### Volume per atom and density across crystals that contain bismuth

This section reports the volume per atom and density of 8 crystals that contain bismuth. The values were computed at the MACE-MPA-0 level using MACE 0.3.16. Mean atomic masses are taken from the formula of each crystal.

| crystal | structure | mean atomic mass (u) | volume per atom (Å³) | density (g/cm³) |
|---|---|---|---|---|
| SrBi3 | Cu3Au type | 178.64 | 32.8 | 9.0 |
| Zn3Bi2 | Pn-3m | 122.82 | 28.3 | 7.2 |
| Ba2VBiN4 | P4mm | 73.83 | 18.1 | 6.8 |
| Pd6GeBi | R-3m | 115.02 | 16.7 | 11.4 |
| Sc3BiSe2O4 | Amm2 | 56.58 | 16.1 | 5.8 |
| TaPb2BiO6 | P4/mmm | 90.03 | 15.6 | 9.6 |
| Sc3BiS2O4 | Amm2 | 47.20 | 15.1 | 5.2 |
| AlBiO3 | P4mm | 56.79 | 12.4 | 7.6 |

The volume per atom ranges from 12.4 Å³ for AlBiO3 to 32.8 Å³ for SrBi3. A higher mean atomic mass usually goes together with a larger volume per atom in this table. The tendency does not hold for Pd6GeBi and Ba2VBiN4. Of the two, Pd6GeBi has the higher mean atomic mass, at 115.02 u compared with 73.83 u. Its volume per atom, however, is smaller: 16.7 Å³ compared with 18.1 Å³. The 4 crystals that contain oxygen have a mean volume per atom of 14.8 Å³. For the others, the mean is 24.0 Å³.